# Calculated formation energy, elastic constant C13, shear modulus and volume per atom of crystals that contain tungsten

Calculated with PET-OMAD-S in UPET, the formation energy, elastic constant C13, shear modulus and volume per atom of 12 crystals that contain tungsten are collected in the table below.

```
crystal	structure	formation energy (eV/atom)	C13 (GPa)	shear modulus (GPa)	volume per atom (Å³)
ScTi6W	P-6m2	0.115	86.5	39.68	17.0
TaAl7Rh3W	P312	-0.382	92.9	66.93	14.8
VW3Si7Ge	I4mm	-0.415	94.8	158.35	13.4
W3MoSi5Ge3	P4mm	-0.323	95.4	153.09	13.9
WMoSi4	P4/mmm	-0.521	97.0	163.64	13.3
Ta3WSi4C8	I-4m2	0.210	165.8	70.50	12.0
TiTaW2	P4/mmm	0.001	179.3	42.63	16.1
Rh2W2C	R-3m	-0.090	186.7	125.41	12.8
PdWGe	P-62m	0.036	191.1	78.59	14.9
TaVWC3	P3m1	-0.334	246.4	153.89	10.0
VW2N3	R32	-0.744	253.9	159.24	9.6
HfTaWN3	P3m1	-0.979	304.7	106.31	10.6
```

- Taken over the whole table, a lower elastic constant C13 is mostly found together with a larger volume per atom.
- With a volume per atom of 16.1 Å³, TiTaW2 exceeds VW3Si7Ge (13.4 Å³) in this respect, yet the elastic constant C13 of TiTaW2, 179.3 GPa, is higher than that of VW3Si7Ge, 94.8 GPa.
- The highest elastic constant C13 in the table belongs to HfTaWN3 (304.7 GPa), the lowest to ScTi6W (86.5 GPa).